**Minimum optical phonon frequency, maximum zone-centre phonon frequency without LO shift and Debye temperature computed for crystals of two elements**

The minimum optical phonon frequency, maximum zone-centre phonon frequency without LO shift and Debye temperature given here for 9 crystals of two elements are results of AM05 calculations carried out with VASP. Unlike the other values, the mean atomic mass is obtained from the formula alone.

```
crystal,min. optical phonon at Γ (cm⁻¹),"max. phonon at Γ, no LO shift (cm⁻¹)",elastic Debye temperature (K),mean atomic mass (u)
InIr3 (Cu3Au type),101.2,207.4,308.4,173
InAu2 (I4/mmm),83.4,151.0,142.2,170
In2Ir (P4/mmm),90.2,202.6,247.5,141
In2Pd (P4/mmm),69.1,174.9,193.7,112
Co3Pt (Cu3Au type),124.1,224.5,437.2,93
CdS (wurtzite),46.8,292.0,224.9,72
WO3 (ReO3 type),-279.5,573.7,598.8,58
ZnS (wurtzite),70.5,333.5,356.5,49
BaB6 (Pm-3m),182.4,1142.9,812.9,29
```

A Debye temperature of 812.9 K is calculated for BaB6, the highest value in the table. The lowest, 142.2 K, belongs to InAu2. A tendency is seen for the maximum zone-centre phonon frequency without LO shift to be higher in crystals whose Debye temperature is higher. InIr3 does not follow this tendency. Compared with CdS, it has the higher Debye temperature (308.4 K against 224.9 K), but the lower maximum zone-centre phonon frequency without LO shift (207.4 cm⁻¹ against 292.0 cm⁻¹). Averaged over the 4 crystals that contain indium, the Debye temperature is 222.9 K. Over the other crystals it is 486.1 K. In the phonon table, imaginary frequencies are given with a negative sign. Their presence means that this form of the structure is not stable.